This covers 10 films with (11-20) faces that contain phosphorus. For each one the table gives electron affinity and band gap, calculated with PBEsol in VASP 6.6.1. Before these runs, the structures were relaxed with a different method, PBE.

```
crystal            crystal structure    film  electron affinity (eV)  band gap (eV)
AlIn4P5(11-20)                   R3m   4.1 Å                    3.69            1.9
GaIn2As2P(11-20)                P3m1   8.4 Å                    4.07            1.0
In5AsP4(11-20)                   R3m   8.5 Å                    4.10            1.1
AlInP2(11-20)                    R3m   8.1 Å                    4.11            1.4
Al2GaIn2P5(11-20)                R3m   8.0 Å                    4.13            1.3
ZnSnAsP(11-20)                   R3m   4.1 Å                    4.24            1.1
In2BSb2P(11-20)                 P3m1   8.4 Å                    4.31            0.3
In2SbP(11-20)                   P3m1  17.8 Å                    4.37            0.2
InBP2(11-20)                     R3m   7.4 Å                    4.46            0.6
BP(11-20)                       R-3m   6.4 Å                    4.89            0.4
```

Crystals with a larger band gap mostly have a smaller electron affinity. It's a tendency, not a rule. It doesn't hold for every pair. Al2GaIn2P5(11-20) has a band gap of 1.3 eV and GaIn2As2P(11-20) one of 1.0 eV. Still, the electron affinity of Al2GaIn2P5(11-20) (4.13 eV) is larger than that of GaIn2As2P(11-20) (4.07 eV). Of these crystals, 3 contain boron. Their mean electron affinity is 4.55 eV, against 4.10 eV for the rest. For electron affinity, BP(11-20) is at the top with 4.89 eV. AlIn4P5(11-20) is at the bottom with 3.69 eV.